The table below lists the density, formation energy and volume per atom of 16 crystals that contain tin, as I calculated them with r2SCAN+D3(BJ)-ATM in the unnamed code. The mean atomic mass in the table is not a calculated result. It follows from the formula.

| crystal | density (g/cm³) | formation energy (eV/atom) | volume per atom (Å³) | mean atomic mass (u) |
|---|---|---|---|---|
| Cu3Au4PdSn4 (C2/m) | 11.9 | −0.1322 | 18.08 | 130.0 |
| Hg2GeSnAs4 (I-4) | 7.0 | −0.0172 | 26.60 | 111.5 |
| Cd2GeSnAs4 (I-4) | 5.6 | −0.1612 | 26.45 | 89.5 |
| HfSn2Se3S3 (P3m1) | 5.6 | −0.9052 | 24.59 | 83.2 |
| TiSn2Se3S3 (P3m1) | 4.8 | −0.7907 | 23.58 | 68.7 |
| ZrHfSn2S8 (Pm) | 4.6 | −1.2076 | 23.15 | 63.6 |
| MgCdSn2P4 (I-4) | 4.1 | −0.2918 | 24.96 | 62.3 |
| HfNb2SnS8 (P3m1) | 4.8 | −1.2090 | 21.23 | 61.6 |
| ZnSn3O4 (Fmm2) | 6.0 | −1.3393 | 16.88 | 60.7 |
| BaCaHfSnO6 (I-4) | 7.0 | −3.0747 | 13.45 | 57.1 |
| Nb3SnS8 (Imm2) | 4.4 | −0.9591 | 20.67 | 54.5 |
| Hf2SiSnO8 (I-4m2) | 7.4 | −2.9998 | 11.89 | 52.6 |
| BaCaSn2O6 (I-42m) | 6.4 | −2.4825 | 13.25 | 51.1 |
| MgIn2SnO6 (P-6m2) | 6.2 | −1.9168 | 12.53 | 46.9 |
| Sc2CdSnO6 (P-6m2) | 5.3 | −2.4711 | 13.09 | 41.7 |
| SiGeSn2O8 (I-4m2) | 5.9 | −2.0312 | 10.94 | 38.8 |

As a rule, the mean atomic mass and the volume per atom rise together in this table, though not in every case. I note Cu3Au4PdSn4 and MgCdSn2P4 as one departure from the rule. The mean atomic mass of Cu3Au4PdSn4 (130.0 u) is higher than that of MgCdSn2P4 (62.3 u), and still its volume per atom, 18.08 Å³, is smaller than 24.96 Å³. No crystal here has a volume per atom above that of Hg2GeSnAs4 (26.60 Å³) or below that of SiGeSn2O8 (10.94 Å³).